This table gives the bulk modulus and shear modulus of 15 crystals that contain nickel as calculated with r2SCAN in VASP.

| crystal | bulk modulus (GPa) | shear modulus (GPa) |
|---|---|---|
| NiO (R-3m) | 218.6 | 101.53 |
| FeNi2Sb (Heusler) | 163.7 | 39.87 |
| Ni3Ge (Cu3Au type) | 213.9 | 95.76 |
| TiNi3 (Cu3Au type) | 210.8 | 105.71 |
| Ni2Mo (Immm) | 253.7 | 99.83 |
| TiAlNi2 (Heusler) | 181.2 | 73.72 |
| YNiSb (half-Heusler) | 98.3 | 60.87 |
| ScNiBi (half-Heusler) | 98.8 | 60.61 |
| Co3Ni (Cu3Au type) | 213.7 | 90.78 |
| VNi2 (Immm) | 232.2 | 90.69 |
| AlNi (C2/m) | 168.6 | 82.42 |
| FeNi3 (Cu3Au type) | 211.3 | 104.15 |
| Ni3Si (Cu3Au type) | 236.8 | 117.24 |
| NiAg3 (Cu3Au type) | 123.7 | 31.75 |
| Ni3Sn (Cu3Au type) | 185.6 | 86.82 |

Of all crystals in the table, Ni3Si has the highest shear modulus, at 117.24 GPa, and NiAg3 the lowest, at 31.75 GPa. As a rule, where the bulk modulus is higher, the shear modulus is higher too. VNi2 and TiNi3 go against this tendency: VNi2 has the higher bulk modulus (232.2 GPa against 210.8 GPa), yet its shear modulus is lower, 90.69 GPa against 105.71 GPa. The series Ni3Si 117.24 GPa, Ni3Ge 95.76 GPa, Ni3Sn 86.82 GPa replaces one element by the next one down its group at each step, and the shear modulus decreases every time.